For 7 crystals of space group P4/mmm that contain oxygen, the minimum direct gap and volume per atom were calculated with LAK using VASP 6.6.1, and the results are collected in the table below. The column for mean atomic mass follows from each formula alone and is independent of the calculations.

| crystal | mean atomic mass (u) | minimum direct gap (eV) | volume per atom (Å³) |
|---|---|---|---|
| La2LuAlO6 | 57.6 | 1.791 | 13.4 |
| BaSrTi2O6 | 41.7 | 2.560 | 12.7 |
| Sr2NbAlO6 | 39.1 | 1.443 | 12.4 |
| La2ScAlO6 | 44.6 | 3.502 | 12.4 |
| NaLaTi2O6 | 35.4 | 2.832 | 12.0 |
| HfAl2PbO6 | 53.6 | 3.563 | 10.3 |
| MgZnO2 | 30.4 | 3.821 | 9.7 |

Taken as a whole, the table suggests that a smaller volume per atom usually accompanies a larger minimum direct gap. An exception is BaSrTi2O6 compared with Sr2NbAlO6: although the minimum direct gap of BaSrTi2O6 is larger (2.560 eV against 1.443 eV), its volume per atom is larger (12.7 Å³ against 12.4 Å³).